## Maximum atomic spin moment, volume per atom, formation energy and density across a set of crystals that contain phosphorus

For 9 crystals that contain phosphorus, we calculated the maximum atomic spin moment, volume per atom, formation energy and density with rVV10, running the unnamed code. Here is what came out.

| crystal | structure | max. spin moment of an atom (μB) | volume per atom (Å³) | formation energy (eV/atom) | density (g/cm³) |
|---|---|---|---|---|---|
| VFeP2S6 | C2 | 2.96 | 19.489 | -0.4954 | 3.08 |
| VNiP2S6 | C2 | 2.09 | 19.332 | -0.4793 | 3.13 |
| VCoP2S6 | C2 | 1.95 | 19.309 | -0.4768 | 3.13 |
| CoPS3 | C2/m | 0.83 | 18.061 | -0.3357 | 3.42 |
| VGe2PS5 | P3m1 | 1.63 | 19.524 | -0.4080 | 3.66 |
| Mn2PBr | P3m1 | 3.39 | 22.369 | -0.1824 | 4.10 |
| MnPSe3 | C2/m | 4.19 | 23.969 | -0.1855 | 4.47 |
| Mn2SbPSe6 | R3 | 3.76 | 24.281 | -0.2150 | 5.04 |
| DySnPBr | R3m | 4.34 | 29.024 | -1.1679 | 5.61 |

As a rough rule here, the larger the volume per atom, the higher the density. VFeP2S6 and CoPS3 go against this. The volume per atom of VFeP2S6 is larger (19.489 Å³ versus 18.061 Å³), but its density, 3.08 g/cm³, is lower than the 3.42 g/cm³ of CoPS3. Throughout, density means mean atomic mass over volume per atom. In units of u and Å³ this ratio is converted to g/cm³ with a factor of 1.6605. The 5 crystals that contain sulfur have a mean density of 3.28 g/cm³, compared with 4.80 g/cm³ for the rest. The density is highest for DySnPBr and lowest for VFeP2S6, with values of 5.61 g/cm³ and 3.08 g/cm³.